The table below lists Young's modulus and bulk modulus for 8 crystals that contain manganese. All values were calculated with MACE-MPA-0 in MACE.

| crystal | Young's modulus (GPa) | bulk modulus (GPa) |
|---|---|---|
| Mn2Fe5 (R-3m) | 146.50 | 77 |
| MnFeNi5Pd (Amm2) | 238.42 | 190 |
| ScMnIn2Ni4 (R-3m) | 104.16 | 121 |
| MnGaFeBi (Pmn2_1) | 63.52 | 58 |
| Mn2Fe2CoNiPt2 (C2/m) | 214.03 | 173 |
| Mn6PtIr (P-6m2) | 219.37 | 103 |
| Mn2Ni3Pt3 (Pmmm) | 247.01 | 206 |
| MnNi6Pd5 (P4/mmm) | 177.06 | 166 |

The bulk modulus ranges from 58 GPa for MnGaFeBi to 206 GPa for Mn2Ni3Pt3. Crystals with a higher Young's modulus mostly have a higher bulk modulus as well. It is a tendency, not a strict rule. Mn6PtIr and MnNi6Pd5 go against this. Mn6PtIr has the higher Young's modulus, 219.37 GPa against 177.06 GPa. Yet its bulk modulus is lower, 103 GPa against 166 GPa. The mean bulk modulus is 171 GPa for the 5 crystals that contain nickel. It is 79 GPa for all others. Not all of these crystals are known to be makeable. Calculations of this kind cannot settle that. Some exist only on paper.